**Crystals that contain germanium: density, formation energy, band gap and volume per atom**

Using PBEsol+D3 in SIESTA 5.4.2, we obtain the density, formation energy, band gap and volume per atom of 9 crystals that contain germanium. The table below lists the results.

| crystal | structure | density (g/cm³) | formation energy (eV/atom) | band gap (eV) | volume per atom (Å³) |
|---|---|---|---|---|---|
| Mg6SiGeSn | Imm2 | 3.01 | -0.217 | 0.2 | 22.42 |
| MgGeP2 | I-42d | 3.01 | -0.295 | 1.3 | 21.91 |
| Si2GeN4 | P2_1/m | 3.94 | -1.030 | 3.6 | 11.14 |
| Si3Ge3N8 | Pm | 4.29 | -0.831 | 3.2 | 11.46 |
| Rb2GeSnI6 | P4/mmm | 4.40 | -1.289 | 0.0 | 42.42 |
| CdGeP2 | I-42d | 4.66 | -0.095 | 1.0 | 21.98 |
| SiGe3Sn2N8 | Pm | 5.28 | -0.280 | 1.2 | 13.39 |
| Ge3Sn3N8 | Pm | 5.66 | -0.030 | 0.5 | 14.38 |
| SiGeSn2O8 | P-1 | 6.21 | -1.933 | 1.2 | 10.39 |

Where the band gap is larger, the volume per atom is mostly smaller. The tendency does not hold for Si3Ge3N8 and SiGeSn2O8. With 3.2 eV against 1.2 eV, Si3Ge3N8 has the larger band gap, yet its volume per atom is larger: 11.46 Å³ against 10.39 Å³. Splitting the table, we find a mean volume per atom of 13.76 Å³ for the 5 crystals that contain silicon and of 25.17 Å³ for the rest. As is usual for PBEsol+D3, the calculated band gaps fall short of measured ones.